# Effective electron mass, elastic constant C33 and lattice parameter a of selected crystals of space group P-42m

The table lists the effective electron mass, elastic constant C33 and lattice parameter a of 8 crystals of space group P-42m, calculated with PBE in the unnamed code.

| crystal | electron mass (mₑ) | C33 (GPa) | a (Å) |
|---|---|---|---|
| Sc2HgS4 | 0.28 | 30.92 | 5.760 |
| In2HgS4 | 0.16 | 41.08 | 5.655 |
| Ga2HgS4 | 0.16 | 57.64 | 5.282 |
| Al4SbAs2P | 0.17 | 100.19 | 5.798 |
| Si14GeSn | 0.27 | 140.08 | 5.557 |
| Y2ScAlN4 | 0.34 | 142.02 | 5.006 |
| ScAlIn2N4 | 0.22 | 173.65 | 4.872 |
| GeSnC6 | 0.53 | 523.78 | 4.143 |

The elastic constant C33 ranges from 30.92 GPa for Sc2HgS4 to 523.78 GPa for GeSnC6. There is a general tendency for the lattice parameter a to decrease as the elastic constant C33 increases.

The tendency does not hold for Al4SbAs2P and In2HgS4. Although Al4SbAs2P has the higher elastic constant C33 of the two (100.19 GPa, 41.08 GPa), its lattice parameter a of 5.798 Å is larger than the 5.655 Å of In2HgS4. The 3 crystals that contain sulfur have a mean elastic constant C33 of 43.21 GPa. The others average 215.94 GPa.